This table gives calculated values, not measured ones: the effective hole mass, density and mean nearest-neighbour distance of 13 crystals that contain barium, obtained with optB88-vdW in SIESTA.

| crystal | hole mass (mₑ) | density (g/cm³) | mean nearest-neighbour distance (Å) |
|---|---|---|---|
| BaO2 (I4/mmm) | 3.10 | 5.5 | 1.9178 |
| Ba2RuH6 (Fm-3m) | 5.23 | 4.9 | 1.9957 |
| Ba2SiGeN4 (I-4) | 1.17 | 5.7 | 2.0590 |
| BaCaTi2O6 (P4mm) | 1.41 | 4.9 | 2.0769 |
| Ba3Ti2SnO9 (P4/mmm) | 1.32 | 6.3 | 2.1812 |
| Ba2HfTiO6 (Fm-3m) | 1.20 | 7.2 | 2.1939 |
| Ba3Hf2TiO9 (P-3m1) | 1.21 | 7.5 | 2.2153 |
| BaCa2Sn3O9 (P4/mmm) | 1.58 | 5.7 | 2.2178 |
| BaO (P4/nmm) | 1.69 | 6.2 | 2.6071 |
| BaCl2 (fluorite) | 1.19 | 3.5 | 3.1713 |
| BaS (rock salt) | 0.56 | 4.2 | 3.2123 |
| Ba2TeS (P4/mmm) | 0.42 | 4.7 | 3.3788 |
| BaTe (rock salt) | 0.37 | 5.1 | 3.5150 |

The largest effective hole mass belongs to Ba2RuH6 (5.23 mₑ), the smallest to BaTe (0.37 mₑ). A larger mean nearest-neighbour distance tends to go with a smaller effective hole mass in this table. Counter to this tendency, the effective hole mass of BaO (1.69 mₑ) is larger than that of Ba2SiGeN4 (1.17 mₑ), even though the mean nearest-neighbour distance of BaO is larger (2.6071 Å vs 2.0590 Å).